The following table covers 6 crystals of space group R-3c and gives their density, Poisson's ratio, maximum zone-centre phonon frequency without LO shift and elastic constant C33 as calculated with PET-OMat-S in UPET 0.3.1.

| crystal | density (g/cm³) | Poisson's ratio | max. phonon at Γ, no LO shift (cm⁻¹) | C33 (GPa) |
|---|---|---|---|---|
| Ga2S3 | 4.169 | 0.37 | 342.04 | 136 |
| Al2O3 | 3.869 | 0.24 | 718.87 | 444 |
| VBO3 | 3.877 | 0.31 | 1181.84 | 224 |
| Al2S3 | 2.843 | 0.27 | 392.03 | 172 |
| AlBO3 | 3.500 | 0.24 | 1217.74 | 294 |
| In2S3 | 4.719 | 0.36 | 316.78 | 101 |

In general, where the Poisson's ratio is higher, the elastic constant C33 is lower. Ga2S3 and In2S3 go the other way. Ga2S3 has the higher Poisson's ratio, 0.37 against 0.36, and still its elastic constant C33 is higher, 136 GPa against 101 GPa.